Calculated distance to the site's neighbours, change in volume per atom and maximum gap near the Fermi level of point defects in crystals that contain antimony

Below are 16 point defects in crystals that contain antimony with their distance to the site's neighbours, change in volume per atom and maximum gap near the Fermi level, each calculated in VASP using r2SCAN.

| crystal | crystal structure | defect | mean distance to neighbours (Å) | change in volume (%) | max. gap near the Fermi level (eV) |
|---|---|---|---|---|---|
| Al2SbP | R3m | Sn-doped, cell of 28 atoms | 2.599 | −0.16 | 0.46 |
| AlGaSbAs | Pmm2 | Si-doped, cell of 32 atoms | 2.439 | −0.19 | 0.49 |
| InAlSb2 | R3m | 25% Cd, −1% biaxial strain in the (0001) plane | 2.761 | 1.42 | 0.54 |
| NbFeSb | half-Heusler | Se-doped, cell of 24 atoms | 2.489 | −1.31 | 0.77 |
| Al3SbAs2 | P3m1 | Te-doped, cell of 24 atoms | 2.710 | 0.24 | 1.26 |
| Ba2AgSb | Heusler | Cd-doped, cell of 32 atoms | 3.682 | 0.62 | 0.47 |
| IrSb3 | Im-3 | Rh-doped, cell of 32 atoms | 2.627 | −0.06 | 0.23 |
| GaSb | zinc blende | Te-doped, cell of 32 atoms | 2.764 | 1.47 | 0.28 |
| PbSbS2Br | C2/m | P-doped, cell of 30 atoms | 2.755 | −0.50 | 1.04 |
| ZrCoSb | half-Heusler | Si-doped, cell of 24 atoms | 2.559 | −1.52 | 1.09 |
| Zr3Ni3Sb4 | I-43d | Pt-doped, cell of 40 atoms | 2.751 | 1.15 | 0.49 |
| Mg3SbAs | Pmm2 | 12.5% Ge | 2.689 | −1.37 | 0.63 |
| LiZnSb | half-Heusler | Si-doped, cell of 24 atoms | 2.563 | −3.05 | 0.92 |
| GaAlSb2 | Cm | 12.5% Si | 2.456 | −3.22 | 0.90 |
| Na3SbO4 | P-43n | Ge-doped, cell of 32 atoms | 1.769 | −1.48 | 2.85 |
| AlGa3Sb4 | Amm2 | Te-doped, cell of 32 atoms | 2.764 | 1.12 | 0.37 |

Of all entries, Cd-doped Ba2AgSb has the largest distance to the site's neighbours, 3.682 Å, and Ge-doped Na3SbO4 the smallest, 1.769 Å. As a rule, where the distance to the site's neighbours is larger, the change in volume per atom is larger too.

Compare Si-doped LiZnSb with Si-doped AlGaSbAs: the distance to the site's neighbours of Si-doped LiZnSb is larger at 2.563 Å (against 2.439 Å), but its change in volume per atom of −3.05 % is smaller than the −0.19 % of Si-doped AlGaSbAs. Cd-doped Ba2AgSb and InAlSb2 with 25% Cd likewise go against the tendency. The distance to the site's neighbours of Cd-doped Ba2AgSb is larger (3.682 Å against 2.761 Å), while its change in volume per atom is smaller (0.62 % against 1.42 % for InAlSb2 with 25% Cd).